Calculated Fermi velocity, mean nearest-neighbour distance, density and density of states near the Fermi level for crystals of space group Pmma

For 13 crystals of space group Pmma, the Fermi velocity, mean nearest-neighbour distance, density and density of states near the Fermi level were calculated with r2SCAN using VASP, and the results are collected in the table below.

| crystal | mean Fermi velocity (×10⁵ m/s) | mean nearest-neighbour distance (Å) | density (g/cm³) | DOS within 0.2 eV of the Fermi level (states/eV per atom) |
|---|---|---|---|---|
| NbRh | 4.212 | 2.742 | 10.333 | 0.95 |
| LiNb | 4.059 | 2.629 | 4.710 | 0.82 |
| TaPt | 4.052 | 2.789 | 19.230 | 0.77 |
| NiMo | 3.382 | 2.583 | 9.945 | 0.85 |
| PtMo | 3.989 | 2.731 | 15.929 | 0.66 |
| LiW | 4.705 | 2.547 | 9.853 | 0.60 |
| RhW | 5.413 | 2.709 | 16.213 | 0.70 |
| AgMo | 4.082 | 2.669 | 10.401 | 0.77 |
| CoW | 4.124 | 2.577 | 15.684 | 0.81 |
| NbHg | 3.436 | 2.899 | 12.799 | 0.77 |
| MgCd | 10.029 | 3.032 | 5.450 | 0.26 |
| TiPt | 3.667 | 2.742 | 13.053 | 0.86 |
| RuMo | 3.701 | 2.679 | 11.192 | 1.14 |

Of the crystals listed, MgCd has the largest mean nearest-neighbour distance, at 3.032 Å, and LiW the smallest mean nearest-neighbour distance, at 2.547 Å. No clear relationship between the density and the mean nearest-neighbour distance emerges from this table.